The table below lists the minimum direct gap, ionisation energy and electron affinity of 10 films with (11-20) faces, all of which were calculated with AM05 in SIESTA. Before these calculations, the crystal structures had been relaxed with PBEsol.

```
crystal             crystal structure    film  minimum direct gap (eV)  ionisation energy (eV)  electron affinity (eV)
Li2TaNbO6(11-20)                  R-3   5.2 Å                      3.3                    6.76                    3.47
ZnHgS2(11-20)                    P3m1   3.9 Å                      2.7                    6.09                    3.42
ZnCdSe2(11-20)                    R3m   8.3 Å                      1.9                    5.78                    3.90
AlInP2(11-20)                     R3m   4.0 Å                      2.2                    5.52                    3.48
Ga3AlN4(11-20)                   P3m1   4.7 Å                      1.5                    5.41                    3.87
AlAs(11-20)                  wurtzite  10.0 Å                      1.7                    5.28                    3.72
AlGa2In2As5(11-20)                R3m   8.3 Å                      1.4                    4.92                    3.77
Ge3TeSeS(11-20)                  P3m1   5.9 Å                      0.8                    4.74                    4.11
ScInN2(11-20)                    P3m1   3.5 Å                      1.9                    4.25                    2.46
LuYO3(11-20)                 P6_3/mmc   5.5 Å                      2.6                    3.89                    1.28
```

Crystals with a larger electron affinity tend to have a smaller minimum direct gap, although the trend is not strict. Not all crystals follow the trend, as Li2TaNbO6(11-20) and ScInN2(11-20) show. The electron affinity is larger for Li2TaNbO6(11-20) (3.47 eV versus 2.46 eV), but the minimum direct gap of Li2TaNbO6(11-20), 3.3 eV, is larger than that of ScInN2(11-20), 1.9 eV. In the results for ZnCdSe2(11-20) and AlGa2In2As5(11-20), the expected ordering is broken once more, as the minimum direct gap of ZnCdSe2(11-20), 1.9 eV, is larger than the 1.4 eV of AlGa2In2As5(11-20), even though ZnCdSe2(11-20) has the larger electron affinity, with 3.90 eV compared with 3.77 eV. Although the electron affinity is almost identical for Li2TaNbO6(11-20) (3.47 eV) and AlInP2(11-20) (3.48 eV), their minimum direct gap differs markedly, at 3.3 eV against 2.2 eV.